### Minimum direct gap, electron affinity and ionisation energy of films that contain zinc

Each of the 9 films that contain zinc in this table has its minimum direct gap, electron affinity and ionisation energy given, calculated with PBE in VASP. The geometries come from an earlier relaxation with PBEsol, not from the method used for the values.

| crystal | crystal structure | film | minimum direct gap (eV) | electron affinity (eV) | ionisation energy (eV) |
|---|---|---|---|---|---|
| ZnHg4Se5(11-20) | R3m | 8.5 Å | 0.756 | 4.59 | 5.34 |
| Zn2Cd3Se2S3(11-20) | R3m | 8.1 Å | 1.798 | 4.07 | 5.87 |
| MgZn3O4(11-20) | R3m | 6.4 Å | 1.701 | 3.99 | 5.69 |
| Mg2ZnCdO4(11-20) | P3m1 | 8.3 Å | 1.639 | 3.97 | 5.61 |
| ZnCdSe2(010) | Cm | 8.3 Å | 1.806 | 3.95 | 5.76 |
| ZnCdHgTe3(010) | Imm2 | 9.0 Å | 1.170 | 3.85 | 5.02 |
| MgZnO2(11-20) | P3m1 | 9.8 Å | 2.112 | 3.58 | 5.69 |
| ZnS(110) | zinc blende | 11.4 Å | 2.456 | 3.56 | 6.02 |
| Mg2Zn2TeSe3(11-20) | – | 8 Å, Te at the surface | 2.223 | 3.54 | 5.76 |

Crystals with a larger electron affinity mostly have a smaller minimum direct gap. ZnCdHgTe3(010) and Zn2Cd3Se2S3(11-20) are one counterexample. The electron affinity of Zn2Cd3Se2S3(11-20) (4.07 eV) is larger than that of ZnCdHgTe3(010) (3.85 eV), but the minimum direct gap of Zn2Cd3Se2S3(11-20) (1.798 eV) is larger than that of ZnCdHgTe3(010) (1.170 eV). The electron affinity ranges from 3.54 eV for Mg2Zn2TeSe3(11-20) up to 4.59 eV for ZnHg4Se5(11-20).